All values in the table are calculated results: the maximum gap near the Fermi level and change in volume per atom of 12 point defects in crystals that contain cadmium, obtained with r2SCAN in the unnamed plane-wave code.

```
crystal,crystal structure,defect,max. gap near the Fermi level (eV),change in volume (%)
ZnCd5Se2S4,Cm,"Cl-doped, cell of 24 atoms",1.343,2.533
CdAg2SnSeS3,Cm,"Pb-doped, cell of 32 atoms",0.687,2.306
AlCdBiTe,R3m,"Br-doped, cell of 28 atoms",0.295,1.231
CdSiSnO5,C2/c,"Al-doped, cell of 32 atoms",2.829,1.169
Zn2CdSe3,P6_3mc,"Mg-doped, cell of 36 atoms",1.431,0.834
Cd2AgCCl,P4mm,"N-doped, cell of 40 atoms",0.760,0.443
Cd2TeSe,P-4m2,"Ga-doped, cell of 32 atoms",0.729,-0.257
Cd5HgSe5S,R3,"Mg-doped, cell of 24 atoms",0.967,-0.795
CdSe,wurtzite,6.25% Zn,1.131,-1.468
CdS,wurtzite,"Cu-doped, cell of 36 atoms",1.299,-1.948
Zn5CdTeSe5,Cm,20% Cu,1.332,-1.973
CdSiP2,I-42d,25% B,1.399,-5.149
```

- Looking at the change in volume per atom, the two ends are Cl-doped ZnCd5Se2S4 (2.533 %) and CdSiP2 with 25% B (-5.149 %).
- Knowing the maximum gap near the Fermi level of a crystal in this table does not tell us much about its change in volume per atom.
- Although Cl-doped ZnCd5Se2S4 and Zn5CdTeSe5 with 20% Cu are very close in maximum gap near the Fermi level, at 1.343 eV and 1.332 eV, their changes in volume per atom of 2.533 % and -1.973 % are far apart.